# Table of change in volume per atom, distance to the site's neighbours and substitution energy: point defects in crystals that contain selenium

The change in volume per atom, distance to the site's neighbours and substitution energy below were calculated for 7 point defects in crystals that contain selenium with vdW-DF3-opt1, using Quantum ESPRESSO 7.5.

```
crystal	crystal structure	defect	change in volume (%)	mean distance to neighbours (Å)	substitution energy (eV)
PbSe	rock salt	Ru-doped, cell of 54 atoms	-2.0	2.58	2.9
Bi2SeO2	I4/mmm	In-doped, cell of 25 atoms	-1.2	2.25	0.0
ZnHg3Se2S2	Pmm2	As-doped, cell of 32 atoms	-0.3	2.51	1.3
ZnCd6Se3S4	R3m	As-doped, cell of 42 atoms	0.5	2.58	2.4
MgCu2SiSe4	Pmn2_1	Ge-doped, cell of 32 atoms	0.8	2.41	0.5
InCuSe2	I-42d	Pt-doped, cell of 32 atoms	0.8	2.47	1.3
TiSe2	CdI2 type	Te-doped, cell of 27 atoms	4.0	2.71	4.2
```

By and large, the crystals with the larger distance to the site's neighbours are also those with the higher substitution energy. Substitution energy ranges from 0.0 eV for In-doped Bi2SeO2 to 4.2 eV for Te-doped TiSe2.

The defects are neutral. Their energies are for atoms exchanged with the pure elements.